**Table: formation energy, volume per atom and density for crystals of space group R3m**

For 17 crystals of space group R3m we calculated the formation energy, volume per atom and density with r2SCAN in VASP, and the results are in the table below. Unlike the other columns, the mean atomic mass needs no calculation beyond the formula.

| crystal | formation energy (eV/atom) | volume per atom (Å³) | mean atomic mass (u) | density (g/cm³) |
|---|---|---|---|---|
| GaIn3Sb4 | -0.22 | 33.668 | 113 | 5.56 |
| AlHgSbS | -0.36 | 27.866 | 95 | 5.68 |
| Al2In3Sb3As2 | -0.27 | 30.082 | 91 | 5.04 |
| BiP | 0.09 | 26.129 | 120 | 7.62 |
| HgPbTeS | -0.31 | 32.596 | 142 | 7.23 |
| ScGaIn2N4 | -0.54 | 11.556 | 50 | 7.19 |
| Si5Sn3C6 | 0.77 | 14.859 | 41 | 4.54 |
| SiGe9 | 0.01 | 22.585 | 68 | 5.01 |
| Al3In2P5 | -0.57 | 22.460 | 47 | 3.44 |
| HfGe2Sn | 0.21 | 28.567 | 111 | 6.43 |
| Ga4In3As5N2 | -0.18 | 21.528 | 73 | 5.65 |
| Ga2SbP | -0.28 | 24.413 | 73 | 4.97 |
| Si6GeSnC6 | 0.10 | 12.273 | 31 | 4.17 |
| AlGa4Sb2As3 | -0.34 | 25.295 | 77 | 5.08 |
| Na4ZnAsP | -0.53 | 25.566 | 38 | 2.44 |
| HgS | -0.19 | 26.174 | 116 | 7.38 |
| Ti2Si3C5 | -0.29 | 11.405 | 24 | 3.49 |

On the whole, the mean atomic mass and the density go up together: a higher mean atomic mass tends to come with a higher density. Al2In3Sb3As2 and ScGaIn2N4 do not follow this. The mean atomic mass of Al2In3Sb3As2 is higher (91 u versus 50 u), but its density of 5.04 g/cm³ is lower than the 7.19 g/cm³ of ScGaIn2N4. Why is Al2In3Sb3As2 less dense than ScGaIn2N4 when its atoms are heavier? They take up more room, at 30.082 Å³ per atom against 11.556 Å³, and that more than offsets the extra mass.